Table of formation energy and band gap, crystals of space group Pnnm

Set: 10 crystals of space group Pnnm. Quantities: formation energy and band gap. Source: r2SCAN calculations in the unnamed code. Mean atomic mass is a property of the formula, not an output of the calculations.

| crystal | formation energy (eV/atom) | band gap (eV) | mean atomic mass (u) |
|---|---|---|---|
| Ge2Sn | 0.38 | 0.00 | 88.0 |
| Rh2B | -0.30 | 0.00 | 72.2 |
| GaSe | -0.60 | 1.51 | 74.3 |
| InSe | -0.64 | 1.26 | 96.9 |
| RuS2 | -0.70 | 0.97 | 55.1 |
| AlSe | -0.77 | 1.90 | 53.0 |
| NbMoN2 | -0.83 | 0.00 | 54.2 |
| VMoN2 | -0.85 | 0.00 | 43.7 |
| HfMoN2 | -1.03 | 0.00 | 75.6 |
| LiCr3O8 | -2.03 | 1.31 | 24.2 |

No clear trend links the mean atomic mass to the band gap here. Only one element is swapped, moving down its group. The band gap goes down step by step: AlSe 1.90 eV, GaSe 1.51 eV, InSe 1.26 eV.